The table below lists the elastic constant C44 and effective electron mass of 10 crystals that contain oxygen, which we calculate with PBEsol in VASP.

| crystal | structure | C44 (GPa) | electron mass (mₑ) |
|---|---|---|---|
| Ba2ZrTiO6 | P4/mmm | 101.1 | 0.58 |
| Y2O3 | R-3c | 65.7 | 0.49 |
| Mg3Al2O6 | R3m | 52.3 | 0.34 |
| K3BrO | Pm-3m | 10.8 | 0.34 |
| ScTaSiGeO8 | I-4m2 | 97.1 | 1.81 |
| SiCO4 | F-43m | 100.7 | 0.64 |
| ZnCdSn2O6 | R3 | 27.5 | 0.17 |
| SrSn2PbO6 | P4/mmm | 81.1 | 0.23 |
| Ba2ZrSnO6 | Fm-3m | 88.6 | 0.46 |
| MgCdO2 | P-4m2 | 44.8 | 0.21 |

On the whole, the elastic constant C44 rises with the effective electron mass, with some exceptions. The tendency does not hold for K3BrO and MgCdO2. With 0.34 mₑ against 0.21 mₑ, K3BrO has the larger effective electron mass, yet its elastic constant C44 is lower: 10.8 GPa against 44.8 GPa.